## On the lattice parameter a and density of states near the Fermi level of crystals of space group Immm that contain silicon

Here I collect 17 crystals of space group Immm that contain silicon together with their lattice parameter a and density of states near the Fermi level. All values come from my own PBEsol calculations in GPAW.

<table>
<tr><th>crystal</th><th>a (Å)</th><th>DOS within 0.2 eV of the Fermi level (states/eV per atom)</th></tr>
<tr><td>Ba3Al2Si2</td><td>4.264</td><td>0.53</td></tr>
<tr><td>LiSi</td><td>4.167</td><td>0.19</td></tr>
<tr><td>Y2AlSi2</td><td>4.050</td><td>0.48</td></tr>
<tr><td>Ba2Hf2SiCl5</td><td>3.931</td><td>0.25</td></tr>
<tr><td>CoPt2Si6</td><td>3.926</td><td>0.17</td></tr>
<tr><td>CoPd2Si6</td><td>3.900</td><td>0.20</td></tr>
<tr><td>Ni2IrSi6</td><td>3.884</td><td>0.16</td></tr>
<tr><td>Ni2RuSi6</td><td>3.812</td><td>0.24</td></tr>
<tr><td>Co2PdSi6</td><td>3.806</td><td>0.30</td></tr>
<tr><td>CoNi2Si6</td><td>3.791</td><td>0.15</td></tr>
<tr><td>Co2RuSi6</td><td>3.778</td><td>0.44</td></tr>
<tr><td>Hf4TiSi5</td><td>3.763</td><td>0.25</td></tr>
<tr><td>ZrCo2Si6</td><td>3.760</td><td>0.23</td></tr>
<tr><td>CoRu2Si6</td><td>3.653</td><td>0.32</td></tr>
<tr><td>TiVSi2</td><td>3.422</td><td>0.64</td></tr>
<tr><td>VW2Si6</td><td>3.184</td><td>0.30</td></tr>
<tr><td>Al3Si2</td><td>2.837</td><td>0.42</td></tr>
</table>

If there is a connection between lattice parameter a and density of states near the Fermi level in these crystals, the table does not show it clearly. If we sort the table by density of states near the Fermi level, CoNi2Si6 comes at one end with 0.15 states/eV per atom and TiVSi2 at the other with 0.64 states/eV per atom.